The table below lists the density of states near the Fermi level and substitution energy of 10 point defects in crystals that contain indium, as calculated with r2SCAN+SOC in the unnamed code.

| crystal | crystal structure | defect | DOS within 0.4 eV of the Fermi level (states/eV per atom) | substitution energy (eV) |
|---|---|---|---|---|
| Ti2InN | P6_3/mmc | B-doped, cell of 32 atoms | 0.50 | 2.261 |
| In2Ni3Se2 | R-3m | Te-doped, cell of 28 atoms | 0.48 | 0.881 |
| InNi3Sn2 | P6/mmm | Pb-doped, cell of 36 atoms | 0.43 | 0.829 |
| InMo6As | Pm-3 | Hg-doped, cell of 32 atoms | 0.50 | 0.611 |
| Sc9ZrIn2 | P4/mmm | Y-doped, cell of 24 atoms | 1.30 | 0.322 |
| InRh | CsCl type | Cd-doped, cell of 32 atoms | 0.45 | 0.206 |
| Ti3In | P6_3/mmc | Pb-doped, cell of 24 atoms | 1.08 | 0.200 |
| Zr6In2Co | P-62m | Sc-doped, cell of 27 atoms | 1.04 | -0.163 |
| In2Pt | antifluorite | Mg-doped, cell of 24 atoms | 0.40 | -0.302 |
| InNi | CsCl type | Al-doped, cell of 32 atoms | 0.46 | -0.770 |

With 1.30 states/eV per atom, Y-doped Sc9ZrIn2 shows the highest density of states near the Fermi level of the set, while Mg-doped In2Pt, with 0.40 states/eV per atom, shows the lowest. Comparing the density of states near the Fermi level with the substitution energy across the table reveals no evident trend. For the subset of 3 crystals that contain nickel, the average density of states near the Fermi level amounts to 0.46 states/eV per atom, whereas the other crystals give an average of 0.75 states/eV per atom.